This entry lists 9 crystals that contain silicon together with their maximum zone-centre phonon frequency without LO shift, density and volume per atom, which I obtained from SevenNet-0+D3(BJ) calculations in SevenNet. The mean atomic mass is determined by the formula and is not a computed result.

```
crystal            max. phonon at Γ, no LO shift (cm⁻¹)  density (g/cm³)  mean atomic mass (u)  volume per atom (Å³)
Ru4SiGe3 (R3)                                       342              9.9                  81.3                  13.7
SiSe2 (CdI2 type)                                   412              4.7                  62.0                  21.8
HfSiSn2O8 (C2/m)                                    776              7.1                  47.7                  11.2
HfSi2PbO8 (Imm2)                                    883              7.5                  47.5                  10.5
HfSi2GeO8 (I-4m2)                                  1049              5.9                  36.3                  10.2
Mg2SiSnO6 (R3)                                      692              4.8                  29.1                  10.1
AlInSi2O7 (C2/m)                                   1106              4.3                  28.2                  10.8
Mg2SiGeO6 (R3)                                      743              4.3                  24.5                   9.4
SiCO4 (F222)                                       1317              2.7                  17.3                  10.6
```

On the whole, the maximum zone-centre phonon frequency without LO shift is lower where the mean atomic mass is higher. Compare HfSi2GeO8 with Mg2SiGeO6: the first has the higher mean atomic mass (36.3 u against 24.5 u) and still the higher maximum zone-centre phonon frequency without LO shift (1049 cm⁻¹ against 743 cm⁻¹). The maximum zone-centre phonon frequency without LO shift ranges from 342 cm⁻¹ for Ru4SiGe3 to 1317 cm⁻¹ for SiCO4.